## Surface energy and mean nearest-neighbour distance across a set of films with (001) faces that contain oxygen

The table below gives the surface energy and mean nearest-neighbour distance of 20 films with (001) faces that contain oxygen, calculated with MACE-MPA-0+D3(BJ) in MACE.

```
crystal	crystal structure	film	surface energy (J/m²)	mean nearest-neighbour distance (Å)
TiGe2O6(001)	C2	17.3 Å	0.7	1.76
Sc2TaNbO8(001)	Immm	10.3 Å	0.8	1.99
ZnSnO3(001)	C2/m	12.0 Å	0.9	1.97
YNbO4(001)	P2/c	5.3 Å	1.0	1.95
Na2Be2O3(001)	P2_1/c	9.8 Å	1.1	1.78
CdSnO3(001)	C2/m	7.2 Å	1.2	2.07
SiO2(001)	rutile	5.4 Å	1.2	1.68
NaLuO2(001)	I4_1/amd	7.5 Å	1.3	2.21
MgSiO3(001)	C2/c	4.9 Å	1.3	1.70
ScAlO3(001)	C2/m	6.4 Å	1.3	1.93
HfTiO4(001)	P2_1/c	10.4 Å	1.3	1.91
Al2Ga2GeO8(001)	C2/m	7.6 Å	1.4	1.82
YTaO4(001)	P2_1/c	11.3 Å	1.4	1.98
ZrO2(001)	P2_1/c	7.8 Å	1.4	2.02
TaAlO4(001)	P2/c	4.9 Å	1.4	1.84
LaLuO3(001)	Pnma	5.8 Å	1.5	2.17
LiNbO3(001)	C2/c	4.9 Å	1.6	1.90
GeSnO4(001)	P2_1/c	7.7 Å	1.6	1.89
Al2Ga2SiO8(001)	C2/m	22.5 Å	1.8	1.81
ZrSnO4(001)	I4_1/amd	5.2 Å	1.8	2.04
```

Of all the crystals listed, NaLuO2(001) has the largest mean nearest-neighbour distance (2.21 Å) and SiO2(001) the smallest (1.68 Å). If you look for a link between mean nearest-neighbour distance and surface energy in these data, you will not find a clear one.